This table lists the minimum optical phonon frequency, formation energy and shear modulus of 7 crystals that contain silicon. The values were calculated with SevenNet-l3i5+D3(BJ) in SevenNet 0.13.0.

<table>
<tr><th>crystal</th><th>structure</th><th>min. optical phonon at Γ (cm⁻¹)</th><th>formation energy (eV/atom)</th><th>shear modulus (GPa)</th></tr>
<tr><td>ZrHf2Si3O12</td><td>P1</td><td>32.7</td><td>-3.01</td><td>14.6</td></tr>
<tr><td>SiSnS4</td><td>P-4m2</td><td>23.6</td><td>-0.50</td><td>12.3</td></tr>
<tr><td>Y2SiGeO7</td><td>Cm</td><td>89.0</td><td>-2.97</td><td>49.6</td></tr>
<tr><td>SiGe2P3</td><td>Cm</td><td>53.0</td><td>-0.05</td><td>19.2</td></tr>
<tr><td>SiGeO4</td><td>Cmmm</td><td>182.9</td><td>-2.21</td><td>157.2</td></tr>
<tr><td>TiSiC2</td><td>P6_3mc</td><td>71.0</td><td>-0.11</td><td>53.9</td></tr>
<tr><td>ZnSiO3</td><td>Cm</td><td>44.7</td><td>-2.02</td><td>48.5</td></tr>
</table>

Of all crystals in the table, SiGeO4 has the highest shear modulus, at 157.2 GPa. SiSnS4 has the lowest shear modulus, at 12.3 GPa. In most cases, a higher minimum optical phonon frequency goes with a higher shear modulus.

One exception can be seen when Y2SiGeO7 is compared with TiSiC2. Y2SiGeO7 has the higher minimum optical phonon frequency, 89.0 cm⁻¹ against 71.0 cm⁻¹. But its shear modulus is lower, 49.6 GPa against 53.9 GPa. I split the table into two groups. The 3 crystals that contain germanium have a mean shear modulus of 75.3 GPa. For the rest, the mean is 32.3 GPa.